**Crystals that contain mercury compared by maximum zone-centre phonon frequency without LO shift, minimum optical phonon frequency, mean nearest-neighbour distance and density**

Calculated values of maximum zone-centre phonon frequency without LO shift, minimum optical phonon frequency, mean nearest-neighbour distance and density are tabulated for 9 crystals that contain mercury. The method is PBE+D4 and the program CP2K.

| crystal | structure | max. phonon at Γ, no LO shift (cm⁻¹) | min. optical phonon at Γ (cm⁻¹) | mean nearest-neighbour distance (Å) | density (g/cm³) |
|---|---|---|---|---|---|
| HgAs2O6 | P-31m | 691.10 | 100 | 1.93 | 6.94 |
| CdHgTeS | Pmm2 | 242.94 | 24 | 2.64 | 6.48 |
| HgZnTe2 | P-4m2 | 143.00 | −98 | 2.71 | 6.77 |
| HgZnTe2 | R3m | 183.64 | 44 | 2.70 | 6.76 |
| Hg2PCl | P3m1 | 284.73 | 14 | 2.57 | 6.77 |
| CuHgBr2 | P-4m2 | 154.24 | −74 | 2.83 | 6.83 |
| Hg2PBr | R3m | 287.76 | 16 | 2.59 | 7.07 |
| Zn3HgSe2S2 | P3m1 | 325.03 | 27 | 2.42 | 5.63 |
| ZnHgS2 | P-4m2 | 298.58 | 41 | 2.40 | 6.06 |

The mean nearest-neighbour distance ranges from 1.93 Å for HgAs2O6 to 2.83 Å for CuHgBr2. On the whole, the mean nearest-neighbour distance is smaller where the maximum zone-centre phonon frequency without LO shift is higher. The tendency does not hold for CuHgBr2 and HgZnTe2 (P-4m2). Although CuHgBr2 has the higher maximum zone-centre phonon frequency without LO shift of the two (154.24 cm⁻¹, 143.00 cm⁻¹), its mean nearest-neighbour distance of 2.83 Å is larger than the 2.71 Å of HgZnTe2 (P-4m2). Where a phonon frequency is listed as negative, the frequency is in fact imaginary. It follows that the structure cannot be stable in this form.